The table below lists the densities of states near the Fermi level of 17 crystals of four elements, which I calculated with PW91 in VASP 6.6.1. I used structures that had been relaxed beforehand with PBEsol. The mean atomic mass was not a result of the calculations but followed from the formula.

```
crystal             DOS within 0.2 eV of the Fermi level (states/eV per atom)  mean atomic mass (u)
K2TiTeO6 (Amm2)                                                          0.10                  35.0
Al6CoNiRu (Imm2)                                                         0.55                  42.3
Li2AlCuAs2 (R3m)                                                         0.06                  42.4
CoNiRuSi6 (Imm2)                                                         0.35                  43.0
Mo2Si2CN (Cmmm)                                                          0.55                  45.7
AlGaAsN (P3m1)                                                           0.15                  46.4
Li4NiPdAs4 (C2/m)                                                        0.19                  49.3
Ti2Mo2CN (Cmmm)                                                          0.72                  52.3
Mn6ZnSnC2 (P4/mmm)                                                       0.82                  53.8
CoPd3Si2Ge2 (Pm)                                                         0.29                  72.5
CoNiRuGe6 (Imm2)                                                         0.44                  72.7
ZnAl2Ga2Pt (R3m)                                                         0.33                  75.6
Ta2Nb2WB5 (R-3m)                                                         0.25                  78.6
Ta2Nb2WP5 (R-3m)                                                         0.73                  88.6
CoPt3Si2Ge2 (Pm)                                                         0.29                 105.7
CaCd2BiAs (P3m1)                                                         0.05                 109.8
Cs2PbI5Br (I4mm)                                                         0.32                 131.9
```

The density of states near the Fermi level ranged from 0.05 states/eV per atom for CaCd2BiAs up to 0.82 states/eV per atom for Mn6ZnSnC2. There was no clear trend between the mean atomic mass and the density of states near the Fermi level in this set.

With almost equal mean atomic mass, 45.7 u for Mo2Si2CN and 46.4 u for AlGaAsN, the two still differed clearly in density of states near the Fermi level, 0.55 states/eV per atom against 0.15 states/eV per atom. I split the table into the 3 crystals that contain carbon and the remainder. The mean density of states near the Fermi level was 0.70 states/eV per atom for the first group and 0.29 states/eV per atom for the second.

The calculations did not establish that every crystal here can be made. Several are known only on paper.